**Films with (100) faces that contain phosphorus and their ionisation energy, electron affinity and minimum direct gap**

Below are ionisation energy, electron affinity and minimum direct gap of 6 films with (100) faces that contain phosphorus, calculated with PBE+D3(BJ) using CP2K. The calculations start from structures already relaxed with PBEsol.

\begin{tabular}{lrrrrr}
\hline
crystal & crystal structure & film & ionisation energy (eV) & electron affinity (eV) & minimum direct gap (eV) \\
\hline
AlGa4AsP4(100) & Imm2 & 5.8 Å & 5.42 & 5.101 & 0.72 \\
Ga3In2As4P(100) & I-4m2 & 6.1 Å & 4.92 & 4.697 & 0.81 \\
AlGa4P5(100) & I-4m2 & 5.8 Å & 5.44 & 5.051 & 0.70 \\
Al3AsP2(100) & Imm2 & 5.9 Å & 5.61 & 5.303 & 0.50 \\
In5As2P3(100) & I-4m2 & 8.4 Å & 5.12 & 4.015 & 1.11 \\
AlGa2P3(100) & I-4m2 & 5.8 Å & 5.52 & 5.106 & 0.67 \\
\hline
\end{tabular}

- Minimum direct gap ranges from 0.50 eV for Al3AsP2(100) up to 1.11 eV for In5As2P3(100).
- On the whole, minimum direct gap runs against electron affinity: where the electron affinity is larger, the minimum direct gap tends to be smaller.
- AlGa4AsP4(100) and AlGa4P5(100) go against this: AlGa4AsP4(100) has the larger electron affinity of the two (5.101 eV against 5.051 eV), yet its minimum direct gap is larger, 0.72 eV against 0.70 eV.